## Computed minimum direct gaps for crystals of space group Cmmm that contain nitrogen

Calculation setup: PBE, code FLEUR. The table gives minimum direct gaps for 8 crystals of space group Cmmm that contain nitrogen. Before these calculations, all crystal structures were relaxed with PBEsol. The average atomic mass column is taken from the chemical formula, not computed.

| crystal | mean atomic mass (u) | minimum direct gap (eV) |
|---|---|---|
| ScAlIn2N4 | 44.70 | 1.12 |
| Sc3InN4 | 38.21 | 0.77 |
| YScInN3 | 48.45 | 0.59 |
| YScGaN3 | 40.93 | 0.59 |
| ScAlGa2N4 | 33.43 | 0.58 |
| Sc3GaN4 | 32.58 | 0.49 |
| Y2ScAlN4 | 38.22 | 0.40 |
| Sc3AlN4 | 27.23 | 0.26 |

Crystals with a larger minimum direct gap tend to have a higher mean atomic mass as well, though not without exceptions. ScAlGa2N4 and Y2ScAlN4 do not fit the tendency. The minimum direct gap of ScAlGa2N4 is larger (0.58 eV against 0.40 eV), while its mean atomic mass is lower (33.43 u against 38.22 u). The minimum direct gap of ScAlIn2N4 is the largest in the set (1.12 eV), and that of Sc3AlN4 is the smallest (0.26 eV).